The band gaps in this table were calculated for 12 crystals of space group P2_1/m with WC. The calculations were run in GPAW 26.7.0. Before these calculations, the structures were relaxed with PBEsol. The mean atomic mass is taken from the formula of each crystal, not from the calculations.

```
crystal,mean atomic mass (u),band gap (eV)
PbSeO3,67,2.75
MoTeO6,40,0.00
PbSO3,57,3.18
ZrTiSi2,49,0.00
HfTi3Si4,54,0.00
Si2SnN4,33,2.19
Ge2SiN4,33,2.90
Rb2AgPO4,47,2.16
HfTiO4,48,2.83
ZrHfO4,56,4.22
SiGeSnN4,39,1.76
Si2GeN4,26,3.63
```

For the 3 crystals in the table that contain titanium, the mean band gap comes to 0.94 eV. The remaining crystals have a mean of 2.53 eV. The band gap does not follow the mean atomic mass in any clear way here.